This table holds calculated band gaps for 8 crystals that contain indium. The method is HSE06, the unnamed program. Relaxation of the structures was done separately, with r2SCAN. Unlike the other columns, the mean atomic mass comes from the formula alone.

```
crystal	structure	mean atomic mass (u)	band gap (eV)
Y2Sc2Ga2InN7	Imm2	44	2.159
AlIn2Cu3O6	C2/m	45	2.120
YSc2In2N5	C2/m	48	2.507
YSc2In2N5	Imm2	48	2.041
InN	zinc blende	64	0.473
Al2In3Sb5	I-4m2	101	0.966
AlIn4Sb5	R3m	110	0.612
Ga2InBi2P	P3m1	117	0.000
```

As a rule, where the band gap is larger, the mean atomic mass is lower. Against this tendency, YSc2In2N5 (C2/m) has a larger band gap than AlIn2Cu3O6 (2.507 eV against 2.120 eV) and yet a higher mean atomic mass (48 u against 45 u).

The calculations do not settle whether these crystals can be made, and some of them have never existed outside paper.